### Crystals of space group C2 that contain fluorine: lattice parameter a and density

We run SevenNet-0 calculations in SevenNet 0.13.0 on 6 crystals of space group C2 that contain fluorine and collect their lattice parameter a and density in the table below. Unlike the other columns, the mean atomic mass follows from the formula rather than from the calculations.

```
crystal,mean atomic mass (u),a (Å),density (g/cm³)
In4N3F3,56,10.789,6.4
MgZnCo2F10,28,8.546,3.7
Nb2Ag2N3F3,50,10.199,6.1
Al4N3F3,21,9.367,3.5
Li2Nb2N3F3,30,9.518,4.1
Ga4N3F3,38,9.891,5.7
```

Density and lattice parameter a tend to move together here: a higher density usually comes with a larger lattice parameter a. One exception shows up with MgZnCo2F10 and Al4N3F3: MgZnCo2F10 has the higher density (3.7 g/cm³ against 3.5 g/cm³), and still its lattice parameter a is smaller, 8.546 Å against 9.367 Å.